## Crystals that contain caesium, effective hole mass and density

Calculated values, rev-vdW-DF2 in CP2K 2026.2: effective hole mass and density for 7 crystals that contain caesium, one row per crystal.

| crystal | hole mass (mₑ) | density (g/cm³) |
|---|---|---|
| Cs2PdPt2Se4 (Fmmm) | 0.80 | 6.8 |
| Cs4HgP2 (R-3m) | 1.15 | 4.2 |
| CsRbYTlCl6 (F-43m) | 0.61 | 3.3 |
| Cs2AlGaS4 (C2) | 2.07 | 3.3 |
| CsRbTlSbCl6 (F-43m) | 0.15 | 3.5 |
| CsBiF4 (R-3m) | 2.03 | 5.7 |
| CsRbTlBiCl6 (F-43m) | 0.19 | 3.8 |

Sorting by the effective hole mass does not bring the density into any recognisable order. Taking only the 3 crystals that contain chlorine, I get a mean density of 3.5 g/cm³. The others give 5.0 g/cm³. Cs2AlGaS4 and CsBiF4 have nearly the same effective hole mass (2.07 mₑ and 2.03 mₑ), but clearly different densities (3.3 g/cm³ and 5.7 g/cm³).